**Calculated mean nearest-neighbour distance, shear modulus and elastic constant C44 of crystals of three elements**

Listed below are the mean nearest-neighbour distance, shear modulus and elastic constant C44 of 10 crystals of three elements. All values were obtained from calculations with SevenNet-l3i5 in SevenNet 0.13.0.

| crystal | structure | mean nearest-neighbour distance (Å) | shear modulus (GPa) | C44 (GPa) |
|---|---|---|---|---|
| TaMoC2 | P-3m1 | 2.2418 | 123 | 121.8 |
| Co4Ni2Rh | R3m | 2.4712 | 82 | 74.4 |
| ZrMo2Si2 | I4/mmm | 2.5520 | 52 | 66.5 |
| TiNiSi | half-Heusler | 2.4069 | 55 | 58.7 |
| GaAlP2 | P4/mmm | 2.5367 | 44 | 31.9 |
| Ti4PC | I-4m2 | 2.1599 | 43 | 26.9 |
| HfRuSi | half-Heusler | 2.6095 | 20 | 12.2 |
| Cd4TeSe3 | P3m1 | 2.7082 | 12 | 11.0 |
| Ni4GeSn | P-6m2 | 2.4368 | 15 | 9.0 |
| Cs2TaCl6 | Fm-3m | 2.7252 | 3 | 3.6 |

TaMoC2 is found to have the highest shear modulus in the table (123 GPa), while Cs2TaCl6 has the lowest (3 GPa). As a rule, the crystals with the higher elastic constant C44 are also those with the higher shear modulus. An exception is found in ZrMo2Si2 and TiNiSi: ZrMo2Si2 has the higher elastic constant C44 of the two (66.5 GPa against 58.7 GPa), yet its shear modulus is lower than that of TiNiSi (52 GPa against 55 GPa).